This table collects calculated band gaps for 16 crystals that contain tellurium. The calculations used optB88-vdW and were carried out in VASP 6.6.1. The calculations use geometries relaxed earlier with PBE. The mean atomic mass is not a calculated result but follows directly from the formula.

| crystal | structure | band gap (eV) | mean atomic mass (u) |
|---|---|---|---|
| Zn2TeSe | Pmn2_1 | 0.63 | 84.3 |
| ScCuTe2 | R-3m | 0.00 | 90.9 |
| TiSnAs2Te2 | Imm2 | 0.00 | 95.3 |
| LiIn2CuTe4 | I-4 | 0.51 | 101.3 |
| Zn2TeSe | Cm | 0.74 | 84.3 |
| Ga2CdTe4 | I-4 | 0.95 | 108.9 |
| KCuTeN2 | P-4m2 | 0.00 | 51.7 |
| Ge2TeS | Cm | 0.73 | 76.2 |
| Be2CdHgTe4 | P3m1 | 0.68 | 105.2 |
| HgZnTe2 | P3m1 | 0.00 | 130.3 |
| Ge3SnTe4 | Cmmm | 0.00 | 105.9 |
| Pb4TeSeO2 | P2/m | 0.00 | 133.4 |
| Ba2YInTe5 | Cmc2_1 | 0.67 | 124.0 |
| Zn2TeSe | Pmc2_1 | 0.86 | 84.3 |
| Pb4TeSeS2 | P2/m | 0.34 | 137.4 |
| Al5AgTe8 | F-43m | 0.00 | 90.3 |

The data give no clear connection between mean atomic mass and band gap. A close match in mean atomic mass (105.2 u for Be2CdHgTe4, 105.9 u for Ge3SnTe4) does not carry over to band gap, which is 0.68 eV for Be2CdHgTe4 and 0.00 eV for Ge3SnTe4.